Calculated Poisson's ratio, elastic constant C44, minimum direct gap and elastic constant C13 for 14 crystals that contain phosphorus (PBEsol, Quantum ESPRESSO).

| crystal | structure | Poisson's ratio | C44 (GPa) | minimum direct gap (eV) | C13 (GPa) |
|---|---|---|---|---|---|
| NaSrP | P4/nmm | 0.314 | 4.3 | 0.30 | 15 |
| InPO4 | P3_121 | 0.269 | 11.3 | 3.23 | 10 |
| AlPSe4 | I-4 | 0.235 | 23.7 | 1.51 | 21 |
| AlPS4 | I-4 | 0.225 | 26.7 | 2.45 | 23 |
| BaCd2P2 | P-3m1 | 0.254 | 31.1 | 0.79 | 34 |
| AlP | wurtzite | 0.282 | 36.1 | 2.31 | 46 |
| AlGa2Sb2P | I-4m2 | 0.260 | 42.0 | 0.54 | 44 |
| AlBP2 | P3m1 | 0.228 | 54.9 | 1.22 | 47 |
| Al4AsP3 | I-42m | 0.272 | 57.5 | 1.40 | 63 |
| Ga2AsP | P-4m2 | 0.237 | 60.5 | 1.04 | 56 |
| AlGa3P4 | P-4m2 | 0.251 | 65.0 | 1.48 | 62 |
| InB3P4 | I-42m | 0.207 | 110.4 | 0.53 | 80 |
| Ga3BP2N2 | P-4m2 | 0.241 | 118.7 | 0.21 | 105 |
| B6PN5 | R3 | 0.142 | 251.2 | 3.81 | 65 |

Most crystals with a higher elastic constant C44 have a higher elastic constant C13 too, but the trend is not strict. InPO4 goes against this: its elastic constant C44 is higher than that of NaSrP (11.3 GPa against 4.3 GPa), yet its elastic constant C13 of 10 GPa is lower than the 15 GPa of NaSrP. Averaged over the 4 crystals that contain boron, the elastic constant C13 is 74 GPa. The remaining crystals average 37 GPa.